This data set contains 9 selenium-doped crystals that contain oxygen. For each, VASP with PBEsol provides the calculated gap between filled and empty levels and change in volume per atom.

| crystal | crystal structure | defect | gap between filled and empty levels (eV) | change in volume (%) |
|---|---|---|---|---|
| Ba2In2O5 | Ima2 | Se-doped, cell of 36 atoms | 0.79 | 4.2 |
| BaLa2PdO5 | P4/mbm | Se-doped, cell of 36 atoms | 2.06 | 4.0 |
| Li3ClO | Pm-3m | Se-doped, cell of 40 atoms | 0.00 | 1.0 |
| CaWO4 | I4_1/a | Se-doped, cell of 24 atoms | 2.43 | 7.9 |
| CaH12I2O6 | P321 | Se-doped, cell of 42 atoms | 0.24 | -3.2 |
| TaNO | P2_1/c | Se-doped, cell of 24 atoms | 0.00 | 6.6 |
| SrO | rock salt | Se-doped, cell of 32 atoms | 2.88 | 4.9 |
| NaClO3 | P2_1/m | Se-doped, cell of 30 atoms | 0.50 | 1.7 |
| Ca3GeO | Pm-3m | Se-doped, cell of 40 atoms | 0.00 | 5.8 |

The gap between filled and empty levels varies without any clear dependence on the change in volume per atom.